# Calculated surface energy and work function of films with (111) faces

Each row of the table is one of 15 films with (111) faces. The columns give the surface energy and work function from PBEsol calculations. GPAW was used for all of them.

```
crystal     crystal structure    film  surface energy (J/m²)  work function (eV)
K(111)                    bcc  10.5 Å                  0.151                 2.3
LaSn3(111)         Cu3Au type  13.7 Å                  0.651                 3.7
Fe(111)                   bcc   8.1 Å                  3.224                 4.0
W(111)                    bcc  14.6 Å                  3.881                 4.3
VZn3(111)          Cu3Au type   6.5 Å                  2.011                 4.4
RuGe2(111)           fluorite  16.9 Å                  0.831                 4.6
NiAg3(111)         Cu3Au type  11.3 Å                  1.185                 4.8
Cu(111)                   fcc   6.2 Å                  1.641                 4.9
Cu3Pd(111)         Cu3Au type   4.2 Å                  1.663                 5.0
CuAu3(111)         Cu3Au type   9.2 Å                  1.082                 5.1
Rh(111)                   fcc   6.5 Å                  2.364                 5.2
FeCo3(111)         Cu3Au type   8.0 Å                  2.524                 5.2
TiPt3(111)         Cu3Au type  11.3 Å                  2.011                 5.3
Pd(111)                   fcc  15.7 Å                  1.660                 5.4
Au3Pt(111)         Cu3Au type   4.7 Å                  1.215                 5.6
```

Of all crystals in the table, W(111) has the highest surface energy, at 3.881 J/m². The lowest surface energy belongs to K(111), at 0.151 J/m². For these crystals, the surface energy and the work function appear unrelated.